Results for point defects in crystals that contain palladium: density of states near the Fermi level and distance to the site's neighbours

We calculated density of states near the Fermi level and distance to the site's neighbours for 19 point defects in crystals that contain palladium. All values come from r2SCAN calculations carried out in GPAW 26.7.0.

```json
[
  {"crystal": "Ti3PdSi4", "crystal structure": "Pm", "defect": "25% Bi", "DOS within 0.4 eV of the Fermi level (states/eV per atom)": 0.533, "mean distance to neighbours (Å)": 2.9346},
  {"crystal": "LiMgPdSn", "crystal structure": "F-43m", "defect": "25% In", "DOS within 0.4 eV of the Fermi level (states/eV per atom)": 0.235, "mean distance to neighbours (Å)": 2.8431},
  {"crystal": "Pd4Pt2Si3", "crystal structure": "Amm2", "defect": "16.7% Sb", "DOS within 0.4 eV of the Fermi level (states/eV per atom)": 0.198, "mean distance to neighbours (Å)": 2.6494},
  {"crystal": "HfPd2", "crystal structure": "I4/mmm", "defect": "20% Y, +2.4% biaxial strain in the (001) plane", "DOS within 0.4 eV of the Fermi level (states/eV per atom)": 0.560, "mean distance to neighbours (Å)": 2.9534},
  {"crystal": "PdPtSi2", "crystal structure": "Pmn2_1", "defect": "25% Sb", "DOS within 0.4 eV of the Fermi level (states/eV per atom)": 0.313, "mean distance to neighbours (Å)": 2.8197},
  {"crystal": "LaAl3Pd2", "crystal structure": "P6/mmm", "defect": "16.7% In", "DOS within 0.4 eV of the Fermi level (states/eV per atom)": 0.444, "mean distance to neighbours (Å)": 2.7952},
  {"crystal": "SrPd2As2", "crystal structure": "I4/mmm", "defect": "25% Ag", "DOS within 0.4 eV of the Fermi level (states/eV per atom)": 0.340, "mean distance to neighbours (Å)": 2.6492},
  {"crystal": "NiPdSi2", "crystal structure": "Pmm2", "defect": "25% C", "DOS within 0.4 eV of the Fermi level (states/eV per atom)": 0.312, "mean distance to neighbours (Å)": 2.5440},
  {"crystal": "CdPd5As", "crystal structure": "P4/mmm", "defect": "20% Zn", "DOS within 0.4 eV of the Fermi level (states/eV per atom)": 0.340, "mean distance to neighbours (Å)": 2.8237},
  {"crystal": "Pd", "crystal structure": "fcc", "defect": "In-doped, cell of 27 atoms", "DOS within 0.4 eV of the Fermi level (states/eV per atom)": 1.513, "mean distance to neighbours (Å)": 2.7843},
  {"crystal": "PdPb2", "crystal structure": "I4/mcm", "defect": "25% Pt", "DOS within 0.4 eV of the Fermi level (states/eV per atom)": 0.448, "mean distance to neighbours (Å)": 2.9754},
  {"crystal": "PdPtTe2Se2", "crystal structure": "Pm", "defect": "P-doped, cell of 24 atoms", "DOS within 0.4 eV of the Fermi level (states/eV per atom)": 0.310, "mean distance to neighbours (Å)": 2.3909},
  {"crystal": "PdIr5", "crystal structure": "P-3m1", "defect": "25% Pt", "DOS within 0.4 eV of the Fermi level (states/eV per atom)": 1.001, "mean distance to neighbours (Å)": 2.7469},
  {"crystal": "MgPd3", "crystal structure": "I4/mmm", "defect": "16.7% Cd", "DOS within 0.4 eV of the Fermi level (states/eV per atom)": 0.283, "mean distance to neighbours (Å)": 2.8379},
  {"crystal": "PdSe2", "crystal structure": "Pa-3", "defect": "Te-doped, cell of 24 atoms", "DOS within 0.4 eV of the Fermi level (states/eV per atom)": 0.551, "mean distance to neighbours (Å)": 2.6378},
  {"crystal": "CaPd2Si2", "crystal structure": "I4/mmm", "defect": "Ge-doped, cell of 25 atoms", "DOS within 0.4 eV of the Fermi level (states/eV per atom)": 0.485, "mean distance to neighbours (Å)": 2.5163},
  {"crystal": "HgPd", "crystal structure": "P4/mmm", "defect": "25% Au", "DOS within 0.4 eV of the Fermi level (states/eV per atom)": 0.338, "mean distance to neighbours (Å)": 2.9594},
  {"crystal": "Pd3Pt3Si2Ge", "crystal structure": "Amm2", "defect": "16.7% Cd", "DOS within 0.4 eV of the Fermi level (states/eV per atom)": 0.193, "mean distance to neighbours (Å)": 2.8463},
  {"crystal": "PdPt3Si2Ge2", "crystal structure": "Pm", "defect": "25% Ga", "DOS within 0.4 eV of the Fermi level (states/eV per atom)": 0.229, "mean distance to neighbours (Å)": 2.6534}
]
```

Among these crystals, In-doped Pd has the highest density of states near the Fermi level, 1.513 states/eV per atom, and Pd3Pt3Si2Ge with 16.7% Cd has the lowest, 0.193 states/eV per atom. Within this set, there is no evident tendency linking density of states near the Fermi level with distance to the site's neighbours. The 5 crystals that contain platinum have a mean density of states near the Fermi level of 0.249 states/eV per atom, compared with 0.527 states/eV per atom for the others.